The table below lists the maximum atomic spin moment and maximum gap near the Fermi level of 7 point defects in crystals that contain indium, as calculated with r2SCAN+rVV10 in the unnamed code. It should be mentioned that the crystal structures had been relaxed with r2SCAN before these values were calculated.

| crystal | crystal structure | defect | max. spin moment of an atom (μB) | max. gap near the Fermi level (eV) |
|---|---|---|---|---|
| GaInCu2O4 | Pmma | Hg-doped, cell of 32 atoms | 0.115 | 0.458 |
| InAg2BiS4 | Pmn2_1 | Sn-doped, cell of 32 atoms | 0.120 | 0.700 |
| Sc2AlInO6 | R3 | Cd-doped, cell of 40 atoms | 0.129 | 3.764 |
| ZnAlInO4 | Imma | Cd-doped, cell of 28 atoms | 0.162 | 2.185 |
| Mg2InSbN4 | Pmn2_1 | Ag-doped, cell of 64 atoms | 0.259 | 0.639 |
| In2O3 | Pbca | In vacancy (site 1 of 2), cell of 39 atoms | 0.777 | 0.470 |
| Al2Ga3InN6 | Cm | 25% Mn | 3.232 | 0.603 |

Of the crystals in the table, Al2Ga3InN6 with 25% Mn has the largest maximum atomic spin moment, at 3.232 μB, and Hg-doped GaInCu2O4 the smallest, at 0.115 μB. No consistent connection between the maximum atomic spin moment and the maximum gap near the Fermi level can be discerned in these data.